Using VASP with PBEsol, I obtained the maximum atomic spin moment, bulk modulus and shear modulus of 6 crystals of space group Pm-3m, listed in the table below.

| crystal | max. spin moment of an atom (μB) | bulk modulus (GPa) | shear modulus (GPa) |
|---|---|---|---|
| TiIn3N4 | 0.771 | 191.4 | 92 |
| Mg3NiO4 | 1.233 | 178.3 | 116 |
| ZnFe3C | 1.428 | 242.6 | 119 |
| Cr4C3N | 1.471 | 286.4 | 138 |
| Co4N | 1.902 | 251.8 | 111 |
| Cd3CoO4 | 2.590 | 155.5 | 44 |

Of the crystals in the table, Cr4C3N has the highest bulk modulus (286.4 GPa) and Cd3CoO4 the lowest (155.5 GPa). In general, the shear modulus is higher where the bulk modulus is higher, though not in every case. This does not hold for TiIn3N4 and Mg3NiO4. Although the bulk modulus of TiIn3N4 is higher (191.4 GPa compared with 178.3 GPa), its shear modulus of 92 GPa is lower than the 116 GPa of Mg3NiO4. The 3 crystals that contain nitrogen have a mean bulk modulus of 243.2 GPa, compared with 192.1 GPa for the others.